Listed here are 10 carbon interstitials together with their maximum shift of a host atom and defect formation energy, each calculated with PET-OMAD-S in UPET 0.3.1.

```
crystal     crystal structure                                                                     defect  max. shift of a host atom (Å)  defect formation energy (eV)
SiC                    P6_3mc                                           C interstitial, cell of 33 atoms                           0.67                           6.7
NbMo2CN2                P-6m2                                           C interstitial, cell of 25 atoms                           0.72                           5.2
TiTaCN                    R3m                                           C interstitial, cell of 29 atoms                           0.42                           4.8
ZrHfCN                    R3m                                           C interstitial, cell of 29 atoms                           0.36                           4.2
ZnPd                     R-3m                                           C interstitial, cell of 33 atoms                           0.15                           3.1
AlRe2B2                  Cmmm                                           C interstitial, cell of 26 atoms                           0.28                           3.0
TiVC2                    R-3m                                           C interstitial, cell of 29 atoms                           0.47                           2.9
CaMgSi2Ge2                R3m                                           C interstitial, cell of 25 atoms                           0.71                           2.0
Ti5Se4                   I4/m                                           C interstitial, cell of 28 atoms                           0.88                           1.5
LuRu3C                   Cmmm  C interstitial, +2.4% biaxial strain in the (110) plane, cell of 31 atoms                           0.24                           0.5
```

Within this set, the defect formation energy shows no evident dependence on the maximum shift of a host atom. Averaged over the 3 crystals that contain nitrogen, the defect formation energy is 4.7 eV. For the others the average is 2.8 eV.